# The formation energy, mean nearest-neighbour distance, elastic constant C13 and elastic constant C33 of crystals that contain gold

The values in the table are the formation energy, mean nearest-neighbour distance, elastic constant C13 and elastic constant C33 of 11 crystals that contain gold, each calculated with SevenNet-l3i5 in SevenNet.

```
crystal             formation energy (eV/atom)  mean nearest-neighbour distance (Å)  C13 (GPa)  C33 (GPa)
ScZnAu6 (P4/mmm)                       -0.3453                                 2.92     117.53     146.34
Hf3Zn2Au (P-3m1)                       -0.2788                                 2.89      85.86     190.71
InAuSe (P4/mmm)                         0.0924                                 2.84       6.27      58.10
InCoAu2Sb (P3m1)                        0.1762                                 2.73      58.64      53.17
Al2Cd4AuIr (R3m)                       -0.1272                                 2.72      45.04      49.22
Mn2AgAuAs2 (P-4m2)                      0.0558                                 2.64      67.37      82.64
Ga2FeAu (P4/mmm)                       -0.0808                                 2.57     110.21     139.08
CoAuAs2 (P-3m1)                        -0.1540                                 2.46      69.58     248.63
ScAuF4 (R-3m)                          -2.6495                                 2.19      45.57      86.95
AlGaAu2O4 (P-3m1)                      -1.5268                                 2.02     112.55     384.51
Au2BC2 (I4/mmm)                         1.1979                                 1.77      29.41      40.59
```

At one end of the range was AlGaAu2O4, with an elastic constant C33 of 384.51 GPa. At the other was Au2BC2, with 40.59 GPa. Where the elastic constant C33 was higher, the elastic constant C13 was usually higher too. One exception was InAuSe compared with Al2Cd4AuIr. Its elastic constant C33 was higher, at 58.10 GPa versus 49.22 GPa, but its elastic constant C13, at 6.27 GPa, was lower than the 45.04 GPa of Al2Cd4AuIr. The comparison of CoAuAs2 with ScZnAu6 turned up a further case. The elastic constant C33 of CoAuAs2 was higher (248.63 GPa versus 146.34 GPa), and yet the elastic constant C13 of CoAuAs2 was lower (69.58 GPa versus 117.53 GPa).